Calculated values of mean nearest-neighbour distance and c-axis Drude plasma energy are given below for 6 crystals of three elements. All calculations were performed with PBE in VASP.

| crystal | mean nearest-neighbour distance (Å) | c-axis Drude plasma energy (eV) |
|---|---|---|
| PdSiGe (P4/nmm) | 2.57 | 7.7 |
| YAg2P2 (I4/mmm) | 2.63 | 7.1 |
| HfNi2Si2 (I4/mmm) | 2.39 | 6.4 |
| CaAu2Si2 (I4/mmm) | 2.62 | 6.1 |
| NiCu2Ag (P4/mmm) | 2.63 | 5.9 |
| NiCu3Ru (I4mm) | 2.53 | 3.3 |

Within this set, the c-axis Drude plasma energy and the mean nearest-neighbour distance vary without a clear connection. The 3 crystals that contain nickel have a mean c-axis Drude plasma energy of 5.2 eV, against 7.0 eV for the remaining crystals. The c-axis Drude plasma energy ranges from 3.3 eV for NiCu3Ru to 7.7 eV for PdSiGe.